## Crystals of two elements and their Fermi velocity and density of states near the Fermi level

Below are 20 crystals of two elements. The columns give their Fermi velocity and density of states near the Fermi level. These values come from PBEsol calculations in FLEUR MaX-R8.1. The structures used here come from a relaxation with PBE. The mean atomic mass is a property of the formula. The calculations do not produce it.

| crystal | mean Fermi velocity (×10⁵ m/s) | mean atomic mass (u) | DOS within 0.2 eV of the Fermi level (states/eV per atom) |
|---|---|---|---|
| TaW (CsCl type) | 6.8 | 182 | 0.73 |
| HfTa (P4/mmm) | 4.3 | 180 | 1.41 |
| SnBi (I-4m2) | 10.5 | 164 | 0.54 |
| PtSn2 (fluorite) | 9.0 | 144 | 0.36 |
| HfRu (CsCl type) | 6.9 | 140 | 0.23 |
| CaTl (CsCl type) | 9.0 | 122 | 0.52 |
| Cu2Pt (P-3m1) | 8.0 | 107 | 0.38 |
| RuMo (R-3m) | 5.3 | 99 | 1.06 |
| InAs (NiAs type) | 7.5 | 95 | 0.43 |
| CuMo2 (fluorite) | 4.5 | 85 | 0.91 |
| SiSn (P2/c) | 9.3 | 73 | 0.45 |
| MgAg (CsCl type) | 12.6 | 66 | 0.29 |
| TiSe (NiAs type) | 2.4 | 63 | 0.62 |
| Li2La (P6/mmm) | 3.5 | 51 | 1.05 |
| AlGa (R-3m) | 14.1 | 48 | 0.41 |
| AlCu (R-3m) | 9.3 | 45 | 0.34 |
| MoB2 (P6/mmm) | 6.4 | 39 | 0.49 |
| TiAl (P4/mmm) | 3.7 | 37 | 0.91 |
| Na2F (CdI2 type) | 8.1 | 22 | 0.16 |
| CrH2 (fluorite) | 3.2 | 18 | 0.60 |

The Fermi velocity mostly falls as the density of states near the Fermi level grows. A few crystals may break this pattern. SnBi and HfRu go against this tendency. SnBi has the higher density of states near the Fermi level, 0.54 states/eV per atom against 0.23 states/eV per atom. Yet its Fermi velocity is higher, 10.5 ×10⁵ m/s against 6.9 ×10⁵ m/s. HfTa has the highest density of states near the Fermi level in the table, at 1.41 states/eV per atom. Na2F has the lowest, at 0.16 states/eV per atom.